# Single layers: calculated effective electron mass and ionisation energy

For 8 single layers, the effective electron mass and ionisation energy given below were calculated with MS2 using GPAW 26.7.0.

```
crystal   electron mass (mₑ)  ionisation energy (eV)
ZrSeS                    0.5                     6.2
SnI2                     0.3                     6.0
Sc2Te2Se                 0.5                     5.6
GaTe                     0.3                     5.5
GeS                      0.4                     5.3
Sb2Te2Se                 0.1                     5.0
SnS                      0.2                     4.8
PbS                      0.2                     4.5
```

The highest ionisation energy belongs to ZrSeS, at 6.2 eV. The lowest belongs to PbS, at 4.5 eV. A higher ionisation energy tends to go with a larger effective electron mass in this table. For SnI2 and GeS, the ionisation energy is 6.0 eV and 5.3 eV, and the effective electron mass is 0.3 mₑ and 0.4 mₑ. Here the crystal with the higher ionisation energy has the smaller effective electron mass, against the tendency.